## Crystals of space group P6_3/mcm and their lattice parameter a and density

Listed here are 6 crystals of space group P6_3/mcm with their lattice parameter a and density. The values come from calculations with PBE+D3(BJ), run in VASP 6.6.1. Unlike the other columns, the mean atomic mass requires no calculation beyond the formula.

| crystal | a (Å) | density (g/cm³) | mean atomic mass (u) |
|---|---|---|---|
| ZrBr3 | 6.718 | 4.552 | 82.7 |
| MoBr3 | 6.585 | 4.979 | 83.9 |
| TiBr3 | 6.553 | 4.358 | 71.9 |
| ZrCl3 | 6.332 | 3.146 | 49.4 |
| HfCl3 | 6.321 | 4.623 | 71.2 |
| TiCl3 | 6.180 | 2.743 | 38.6 |

In most cases, a crystal whose lattice parameter a is larger also has a higher mean atomic mass. Compared with MoBr3, ZrBr3 has a larger lattice parameter a, 6.718 Å against 6.585 Å. Even so, its mean atomic mass of 82.7 u is lower than that of MoBr3, 83.9 u. Of the crystals listed, ZrBr3 has the largest lattice parameter a, 6.718 Å, and TiCl3 the smallest, 6.180 Å.